Gap between filled and empty levels and maximum atomic spin moment for a set of point defects in crystals that contain scandium

Here we list gap between filled and empty levels and maximum atomic spin moment for 9 point defects in crystals that contain scandium. The calculations used mBJ and were run in VASP 6.6.1. Structure relaxation was done with PBEsol prior to the calculations listed here.

| crystal | crystal structure | defect | gap between filled and empty levels (eV) | max. spin moment of an atom (μB) |
|---|---|---|---|---|
| YScAlN3 | P3m1 | Zn-doped, cell of 24 atoms | 0.000 | 0.13 |
| ScIn3N4 | Pm-3m | Hg-doped, cell of 32 atoms | 0.000 | 0.13 |
| ScIn3O6 | R3 | 16.7% Cd | 0.000 | 0.23 |
| ScGa2InO6 | R3 | 25% Zn | 0.000 | 0.15 |
| ScAl2GaN4 | Pm | Cd-doped, cell of 32 atoms | 0.368 | 0.37 |
| Sc2AlN3 | Immm | Hg-doped, −1.5% biaxial strain in the (001) plane, cell of 30 atoms | 0.446 | 0.17 |
| Y2ScAlN4 | P-42m | Sc vacancy, cell of 31 atoms | 0.598 | 0.48 |
| Sc2AlGaO6 | R3 | Pb-doped, cell of 40 atoms | 0.775 | 0.29 |
| ScAlBi2O6 | R-3 | Sn-doped, cell of 40 atoms | 1.282 | 0.42 |

Mean gap between filled and empty levels: 0.000 eV for the 3 crystals that contain indium, 0.578 eV for the others. The table shows a trend. Where the gap between filled and empty levels is larger, the maximum atomic spin moment is mostly larger. One exception is Hg-doped Sc2AlN3. It has a larger gap between filled and empty levels than ScIn3O6 with 16.7% Cd (0.446 eV against 0.000 eV), but its maximum atomic spin moment is smaller (0.17 μB against 0.23 μB).